**Calculated Debye temperature, density, bulk modulus and volume per atom for crystals of three elements**

The table below lists the Debye temperature, density, bulk modulus and volume per atom of 18 crystals of three elements, all calculated with CHGNet 0.3.0 in the chgnet package.

```
crystal                elastic Debye temperature (K)  density (g/cm³)  bulk modulus (GPa)  volume per atom (Å³)
KNa3H4 (Pm-3m)                                340.08              1.5                27.2                  15.7
CrMoO6 (P4/mmm)                               614.26              3.8               151.4                  13.3
MgCo2O3 (P3m1)                                328.33              4.3                96.8                  12.3
GaAlAs2 (P-4m2)                               181.93              4.3                52.0                  23.7
TiV3O8 (P2/m)                                 571.17              4.4               191.3                  10.4
Mn4ZnO8 (C2/m)                                337.94              4.4                69.2                  11.9
ScFe3O6 (R3)                                  497.25              4.7               138.5                  11.0
Ga2SbAs (P-4m2)                               143.77              5.2                39.1                  26.7
InAlN2 (P3m1)                                 460.66              5.3               163.0                  13.3
Sr3BiN (Pm-3m)                                127.11              5.6                32.3                  29.0
FeSbO4 (I4_1md)                               465.19              5.8               132.4                  11.5
Cd5CoO6 (P3m1)                                252.97              6.1                89.9                  16.3
ScNiSb (half-Heusler)                         135.68              6.5                75.4                  19.2
MnCuSb (half-Heusler)                         159.11              7.1                94.7                  18.6
LiTaO3 (R3c)                                  446.06              7.2               106.2                  10.9
HfNiO3 (R-3)                                  373.76              8.2               136.2                  11.5
TaRuO4 (Cmmm)                                 320.01              8.3               185.3                  11.6
TaW2O8 (Cmmm)                                 497.13              8.4               236.7                  12.2
```

Among these crystals, CrMoO6 has the highest Debye temperature, 614.26 K, and Sr3BiN the lowest Debye temperature, 127.11 K. In most cases, a higher Debye temperature goes together with a smaller volume per atom. Compared with LiTaO3, CrMoO6 has a higher Debye temperature (614.26 K vs. 446.06 K) and still a larger volume per atom (13.3 Å³ vs. 10.9 Å³), contrary to the trend. A mean Debye temperature of 427.64 K is found for the 11 entries that contain oxygen, while the remaining entries give 221.19 K.